## Crystals that contain vanadium and their Fermi velocity and volume per atom

This page gathers Fermi velocity and volume per atom for 15 crystals that contain vanadium. None of these numbers are measured. They come from AM05 calculations run in SIESTA. The mean atomic mass does not come out of the calculations but follows from the chemical formula.

| crystal | structure | mean atomic mass (u) | mean Fermi velocity (×10⁵ m/s) | volume per atom (Å³) |
|---|---|---|---|---|
| VH | rock salt | 25.98 | 3.120 | 7.45 |
| LiVO2 | R-3m | 22.47 | 2.891 | 8.27 |
| VN | rock salt | 32.47 | 4.491 | 8.51 |
| VMoN2 | P-6m2 | 43.73 | 3.801 | 9.15 |
| VMoN2 | P4/mmm | 43.73 | 3.970 | 9.28 |
| VMoH | Cm | 49.30 | 5.507 | 10.27 |
| VFe | CsCl type | 53.39 | 2.736 | 11.46 |
| TaVN | P3m1 | 81.97 | 4.802 | 11.80 |
| NbVC | P3m1 | 51.95 | 2.384 | 12.28 |
| VSi | Cmmm | 39.51 | 4.352 | 12.58 |
| VZn3 | Cu3Au type | 61.77 | 3.859 | 13.12 |
| V2Ni | antifluorite | 53.53 | 2.459 | 13.92 |
| VAl3 | I4/mmm | 32.97 | 2.214 | 14.39 |
| TaVRuW | F-43m | 129.20 | 3.024 | 14.80 |
| VW3 | Cmmm | 150.62 | 6.135 | 15.09 |

The volume per atom ranges from 7.45 Å³ for VH up to 15.09 Å³ for VW3. If you compare pairs of crystals, the one with the larger volume per atom mostly also has the higher mean atomic mass. An example that breaks the pattern: VAl3 (volume per atom 14.39 Å³, mean atomic mass 32.97 u) and VFe (volume per atom 11.46 Å³, mean atomic mass 53.39 u). Although the volume per atom of VAl3 is larger, its mean atomic mass is lower. Averaged over the 4 crystals that contain nitrogen, the volume per atom is 9.69 Å³, compared with 12.15 Å³ for the rest.